**Point defects in crystals that contain magnesium, with calculated change in volume per atom and distance to the site's neighbours**

Below are 9 point defects in crystals that contain magnesium. For each, the table gives change in volume per atom and distance to the site's neighbours as calculated with PET-OMat-S in UPET.

```
crystal     crystal structure                      defect  change in volume (%)  mean distance to neighbours (Å)
MgCdC2O6                  R-3  Al-doped, cell of 40 atoms                   3.3                            1.690
Mg2Zn3CdO6               P3m1  Al-doped, cell of 36 atoms                  -0.4                            1.814
MgZnO2                    R3m  Li-doped, cell of 32 atoms                  -0.8                            2.007
Mg2BiAsO6                Cmcm                     4.17% P                   2.9                            2.223
MgCdTe2                 P-4m2   S-doped, cell of 32 atoms                  -2.3                            2.575
Mg6TeSeS4                  P3                    16.7% Ag                   1.5                            2.586
MgTiNi2Sb2              I-42d  Cu-doped, cell of 24 atoms                   0.8                            2.643
MgZnCd2Te4                I-4                    6.25% Bi                   0.7                            2.800
Mg3SbAs                    Pm  Sn-doped, cell of 30 atoms                   1.7                            2.882
```

There is no clear link between distance to the site's neighbours and change in volume per atom here. For S-doped MgCdTe2 and Mg6TeSeS4 with 16.7% Ag, the distance to the site's neighbours is close (2.575 Å, 2.586 Å). The change in volume per atom is -2.3 % for S-doped MgCdTe2 and 1.5 % for Mg6TeSeS4 with 16.7% Ag.